# Mean nearest-neighbour distance and density in a set of crystals that contain bismuth

Here we look at 13 crystals that contain bismuth. Their mean nearest-neighbour distance and density were calculated with r2SCAN in GPAW and are given in the table. The mean atomic mass in the table is not a result of the calculations. It follows directly from the formula.

```
crystal        structure  mean nearest-neighbour distance (Å)  mean atomic mass (u)  density (g/cm³)
KRu2BiO6            Imm2                                 2.07                    55            7.523
Y3BiCl12           Im-3m                                 2.63                    56            2.522
Li2ScBiS4           C2/m                                 2.64                    50            4.133
LiBiS2            P4/mmm                                 2.72                    70            5.384
BiP3Te4Se2          Imm2                                 2.79                    97            6.282
BiSb6As              R3m                                 2.84                   127            6.769
SrAl2Bi2        P6_3/mmc                                 2.84                   112            5.767
BiSb                 R3m                                 3.00                   165            8.044
In3BiTe4Se2         Imm2                                 3.01                   122            6.916
BiSbTe4             C2/m                                 3.10                   140            7.083
CsZnBi            P4/nmm                                 3.19                   136            6.279
KMgBi             P4/nmm                                 3.22                    91            4.489
KBi2         cubic Laves                                 3.57                   152            6.993
```

On the whole, the mean nearest-neighbour distance goes up with the mean atomic mass: where the mean atomic mass is higher, the mean nearest-neighbour distance tends to be larger too. BiSb6As and KMgBi go against this. Although BiSb6As has the higher mean atomic mass of the two, 127 u against 91 u, its mean nearest-neighbour distance is smaller, 2.84 Å against 3.22 Å. KBi2 has the largest mean nearest-neighbour distance here, 3.57 Å, while KRu2BiO6 has the smallest mean nearest-neighbour distance, 2.07 Å.